### The elastic constant C12 and Poisson's ratio of elemental crystals from calculation

I calculated the elastic constant C12 and Poisson's ratio of 16 elemental crystals with WC, using SIESTA, and collect the results in the table below.

| crystal | C12 (GPa) | Poisson's ratio |
|---|---|---|
| Na (bcc) | 8 | 0.317 |
| Na (I4/mmm) | 9 | 0.308 |
| Se (P3_221) | 14 | 0.239 |
| Sn (diamond) | 32 | 0.280 |
| In (I4/mmm) | 43 | 0.464 |
| Ge (diamond) | 47 | 0.231 |
| Sn (I4/mmm) | 48 | 0.380 |
| Si (P6_3/mmc) | 53 | 0.234 |
| C (P6_3/mmc) | 102 | 0.073 |
| Ag (P6_3/mmc) | 107 | 0.375 |
| Ti (fcc) | 112 | 0.388 |
| Fe (bcc) | 163 | 0.307 |
| Ta (bcc) | 172 | 0.352 |
| Mo (bcc) | 176 | 0.305 |
| Pd (P6_3/mmc) | 204 | 0.402 |
| W (bcc) | 221 | 0.295 |

The elastic constant C12 ranges from 8 GPa for Na (bcc) to 221 GPa for W. The Poisson's ratio and the elastic constant C12 show no consistent relation across these crystals.